This table covers 20 crystals that contain selenium. For each, it gives the band gap, density and formation energy. We calculated them with r2SCAN in VASP.

| crystal | band gap (eV) | density (g/cm³) | formation energy (eV/atom) |
|---|---|---|---|
| Al3GaCd2Se8 (C2) | 2.340 | 4.6 | -0.9163 |
| In3AgP2Se2 (P-4m2) | 0.425 | 5.2 | -0.4467 |
| Mg3ZnSeS3 (Pm) | 3.246 | 2.9 | -1.4461 |
| CdSnSe2 (P-4m2) | 0.525 | 4.8 | -0.3930 |
| Cd4PbSe5 (C2/m) | 0.497 | 7.2 | -0.6568 |
| Ir3Pb2Se2 (R-3m) | 0.000 | 13.2 | -0.0921 |
| CaMg2CdSe4 (Cm) | 2.477 | 3.7 | -1.3987 |
| GaIn2Se3 (Immm) | 0.000 | 6.2 | -0.4920 |
| Cd6Te2Se3S (P3m1) | 0.510 | 5.5 | -0.6701 |
| In2TeSe (R-3m) | 0.000 | 6.5 | -0.4527 |
| PdSe (wurtzite) | 0.000 | 7.0 | -0.1210 |
| AgPSe2 (C2/m) | 0.222 | 5.2 | -0.0516 |
| InTlSe2 (R3m) | 0.621 | 7.3 | -0.6466 |
| Al2GaInSe6 (P-3m1) | 0.000 | 4.9 | -0.6687 |
| Hg8Te6SeS (Pmm2) | 0.000 | 7.7 | -0.1878 |
| Mg5ZnSe6 (Cmmm) | 1.141 | 4.5 | -1.2986 |
| Na2Se3 (Cmc2_1) | 0.825 | 3.8 | -0.7847 |
| GeSnSb2Te4Se (Cm) | 0.000 | 5.8 | -0.1099 |
| Hg5Te4Se (I-4m2) | 0.000 | 7.7 | -0.1973 |
| WSnTe3Se (C2/m) | 0.000 | 6.7 | -0.0961 |

There is an inverse trend between the band gap and the density. Crystals with a larger band gap mostly show a lower density. InTlSe2 and Al2GaInSe6 go against this trend. InTlSe2 has the larger band gap of the two, 0.621 eV against 0.000 eV. Yet its density is higher: 7.3 g/cm³ against 4.9 g/cm³.

These calculations do not show whether all of these crystals can be made. Some exist only on paper.